**Crystals that contain zinc, calculated density and band gap**

Quantum ESPRESSO 7.5 calculations with PBEsol give the density and band gap listed here for 8 crystals that contain zinc.

| crystal | structure | density (g/cm³) | band gap (eV) |
|---|---|---|---|
| ZnHg3TeSe2S | Amm2 | 7.388 | 0.0 |
| Zn3Hg3Te4Se2 | Cm | 6.944 | 0.0 |
| ZnH2 | rutile | 4.457 | 0.8 |
| RbZnH3 | cubic perovskite | 4.340 | 0.0 |
| Zn2GeSnP4 | I-4 | 4.417 | 1.0 |
| Zn5CdSe2S4 | Cm | 4.776 | 1.3 |
| MgZn2O3 | P31m | 4.758 | 1.5 |
| Mg2Zn5O7 | R3m | 4.895 | 1.0 |

The highest density belongs to ZnHg3TeSe2S (7.388 g/cm³), the lowest to RbZnH3 (4.340 g/cm³). No clear trend links the density to the band gap in these crystals. 3 crystals here contain selenium. Their density averages 6.369 g/cm³, against 4.573 g/cm³ for the others.